**Crystals of 5 elements: band gaps**

Below are band gaps of 6 crystals of 5 elements. None of the values is measured. They were computed in VASP with AM05+U. The structures were relaxed beforehand with PBE. The formula determines the mean atomic mass. No calculation was involved. Not all of these crystals are known to be makeable. The calculations do not settle this. Some exist only on paper.

| crystal | structure | band gap (eV) | mean atomic mass (u) |
|---|---|---|---|
| NaLaZrTiO6 | P2/m | 2.32 | 39.70 |
| Li8V2SbAsO12 | C2 | 1.71 | 22.75 |
| CaTaFePbO6 | F-43m | 1.69 | 58.01 |
| CaNbFePbO6 | F-43m | 1.48 | 49.20 |
| CaFePbBiO6 | F-43m | 0.00 | 60.81 |
| HfTiWMoO8 | Pmmm | 0.00 | 52.84 |

Li8V2SbAsO12 and CaTaFePbO6 have nearly the same band gap: 1.71 eV and 1.69 eV. Their mean atomic masses differ clearly: 22.75 u and 58.01 u. Sorting by band gap roughly reverses the order by mean atomic mass. The crystals with a larger band gap mostly show a lower mean atomic mass. NaLaZrTiO6 goes against this trend. Its band gap is larger than that of Li8V2SbAsO12, 2.32 eV against 1.71 eV. Yet its mean atomic mass is higher, 39.70 u against 22.75 u.